## Minimum direct gap, interlayer binding energy, mean nearest-neighbour distance and layer spacing for a set of sheets that contain tellurium

The minimum direct gap, interlayer binding energy, mean nearest-neighbour distance and layer spacing given here for 10 sheets that contain tellurium were calculated, with PBE+D3(BJ) as the method and VASP as the code.

| crystal | form | minimum direct gap (eV) | binding energy of the two layers (J/m²) | mean nearest-neighbour distance (Å) | layer spacing (Å) |
|---|---|---|---|---|---|
| InBiTe2Se | turned 180°, Te over In | 0.553 | 0.40 | 2.96 | 9.8200 |
| GaTe | turned 180°, Te over Ga | 1.338 | 0.30 | 2.56 | 8.3679 |
| SbAsTeSe2 | turned 180°, Se over As | 0.553 | 0.41 | 2.77 | 9.5963 |
| BiSbTe2Se | turned 180°, Te over Sb | 0.558 | 0.41 | 3.01 | 10.0515 |
| Sb2Te2Se | turned 180°, Te over Sb | 0.426 | 0.42 | 2.95 | 9.9966 |
| MoTe2 | turned 180°, Te over a hollow | 1.155 | 0.49 | 2.72 | 7.0111 |
| WTeSe | parallel, Se over a hollow | 0.841 | 0.56 | 2.61 | 6.6877 |
| BiSbTe3 | turned 180°, Te over Bi | 0.567 | 0.42 | 3.05 | 10.2922 |
| InTe | parallel, Te over Te | 1.242 | 0.17 | 2.82 | 9.6540 |
| PtTe2 | turned 180°, Te over Te | 0.584 | 0.27 | 2.69 | 6.7157 |

At the top of the range in interlayer binding energy sits WTeSe with 0.56 J/m², and at the bottom InTe with 0.17 J/m². No clear tendency links the interlayer binding energy to the minimum direct gap in this table. The mean interlayer binding energy is 0.44 J/m² among the 5 crystals that contain selenium and 0.33 J/m² among all others.